**A table of volume per atom and minimum direct gap for crystals that contain tellurium**

We used VASP with PBE to calculate the volume per atom and minimum direct gap of 15 crystals that contain tellurium, and the table summarizes what came out. Unlike the other columns, the mean atomic mass comes straight from the chemical formula and was not calculated.

| crystal | volume per atom (Å³) | minimum direct gap (eV) | mean atomic mass (u) |
|---|---|---|---|
| BaLiLuTeO6 (F-43m) | 12.56 | 2.8 | 54 |
| KLiTe2H2 (Pm) | 28.93 | 2.3 | 51 |
| K6MgTe4 (P6_3mc) | 41.41 | 2.0 | 70 |
| Zn3BeTe4 (Cm) | 27.68 | 1.6 | 89 |
| Al7Te10 (R32) | 33.96 | 1.4 | 86 |
| Mg7Te6Se (R-3m) | 25.78 | 1.0 | 72 |
| MgPb2Te2Se (I4mm) | 30.90 | 0.9 | 129 |
| Sr2NiTeO6 (C2/m) | 15.37 | 0.9 | 46 |
| Zn3CdTe4 (R3m) | 31.20 | 0.7 | 102 |
| Bi2Te3 (Pnma) | 37.69 | 0.7 | 160 |
| MgBeTe4 (P2_1/c) | 26.41 | 0.6 | 91 |
| HfGeTe4 (Cmc2_1) | 31.88 | 0.5 | 127 |
| Ge2Sn2Te3S (Cm) | 28.75 | 0.5 | 100 |
| CdPbTe2 (I4/mcm) | 30.85 | 0.4 | 144 |
| ZnCd2Te2Se (P3m1) | 31.76 | 0.4 | 104 |

The mean atomic mass tends to run against the minimum direct gap, being lower for most crystals whose minimum direct gap is larger. MgPb2Te2Se and Ge2Sn2Te3S run against this tendency. Although the minimum direct gap of MgPb2Te2Se is larger, 0.9 eV as against 0.5 eV, its mean atomic mass (129 u) is higher than that of Ge2Sn2Te3S (100 u).